Computed band gap and longitudinal speed of sound for crystals of space group P-4m2

This memo reports the band gap and longitudinal speed of sound of 6 crystals of space group P-4m2. All values were calculated with PBEsol using Quantum ESPRESSO 7.5.

```
crystal	band gap (eV)	longitudinal speed of sound (km/s)
NbVFe2Sb2	0.2	5.7
ZnPbP2	0.0	4.3
AlB3N4	3.1	13.7
GaInAs2	0.0	4.4
Nb2FeRuSb2	0.3	5.7
Mg2NiAgSb2	0.0	4.5
```

A tendency is apparent: where the band gap is larger, the longitudinal speed of sound is usually higher as well.

It should be noted that PBEsol generally gives band gaps below the measured ones. The calculations say nothing about whether these crystals can be made, and some of them have so far existed only on paper.